### Calculated volume per atom and formation energy of crystals that contain indium

The table below lists the volume per atom and formation energy of 16 crystals that contain indium, all of which I calculated with MACE-MPA-0 in MACE 0.3.16.

| crystal | volume per atom (Å³) | formation energy (eV/atom) |
|---|---|---|
| InSb (wurtzite) | 36.1 | -0.1227 |
| In2BiP (P3m1) | 32.6 | -0.0410 |
| GaIn3Te2Se2 (F222) | 30.5 | -0.3354 |
| GaIn4P5 (R3m) | 25.6 | -0.2493 |
| AlIn3P4 (R3m) | 25.1 | -0.3064 |
| AlInSe2 (Pmmm) | 24.2 | -0.5114 |
| Al2In2AsP3 (Amm2) | 24.1 | -0.4007 |
| Al3InAs3P (Cm) | 24.0 | -0.4433 |
| LaGaInPd (Cmmm) | 23.5 | -0.7199 |
| In2Ag4SnSb (Pmm2) | 22.5 | 0.0377 |
| YSc3In2P6 (C2/m) | 20.5 | -0.9022 |
| CaLaInO4 (I4mm) | 15.2 | -2.6248 |
| ErInNi4 (F-43m) | 14.5 | -0.4071 |
| Y3Ga2InN6 (Cm) | 13.1 | -0.7612 |
| Sc3In2N5 (C2/m) | 12.0 | -1.0469 |
| ScAl4Ga2InO12 (P1) | 11.0 | -2.7193 |

- The volume per atom ranges from 11.0 Å³ for ScAl4Ga2InO12 to 36.1 Å³ for InSb.
- As far as I can see, the formation energy tends to be higher where the volume per atom is larger, with some exceptions.
- For GaIn3Te2Se2 and In2Ag4SnSb, the relation is reversed. The volume per atom of GaIn3Te2Se2 is larger (30.5 Å³ against 22.5 Å³), but its formation energy is lower (-0.3354 eV/atom against 0.0377 eV/atom).